Computed values for crystals that contain germanium: minimum optical phonon frequency and Young's modulus

Calculations with PET-OMAD-S+D3(BJ) in UPET 0.3.1 gave the minimum optical phonon frequency and Young's modulus of 14 crystals that contain germanium. The table below shows the results.

```
crystal,structure,min. optical phonon at Γ (cm⁻¹),Young's modulus (GPa)
Rb2GeSnBr6,P4/mmm,-44.59,30.35
In4GeBi2Te,I-42m,17.09,35.72
GeSnBi4Se8,Cm,38.38,54.27
ZnGeSb2,I-42d,46.12,64.77
Hf5GeN8,Pm,70.29,129.61
TiSiGeN4,Pm,97.82,130.73
Ge3Sn3N8,P-6,-132.35,141.33
SiGePbN4,Pm,42.37,153.86
Ru4Si3Ge,R3,132.44,253.78
Si5GeC4,I-4,208.12,259.48
ZnGeN2,R-3m,114.51,298.28
HfSi2GeO8,Pm,123.95,382.95
Si4GeC5,R3m,128.87,402.17
Si7GeC8,Pm,154.35,411.43
```

Si7GeC8 has the highest Young's modulus in the table (411.43 GPa). The lowest belongs to Rb2GeSnBr6 (30.35 GPa). Most crystals with a higher minimum optical phonon frequency also show a higher Young's modulus. GeSnBi4Se8 and Ge3Sn3N8 are an exception. GeSnBi4Se8 has the higher minimum optical phonon frequency (38.38 cm⁻¹ against −132.35 cm⁻¹). Yet its Young's modulus is lower, at 54.27 GPa against 141.33 GPa. The mean Young's modulus is 357.69 GPa for the 3 crystals that contain carbon. It is 152.33 GPa for the rest. The phonon frequencies are given in the table. Any negative entry is an imaginary frequency. Such a frequency indicates that the structure is not stable in this form.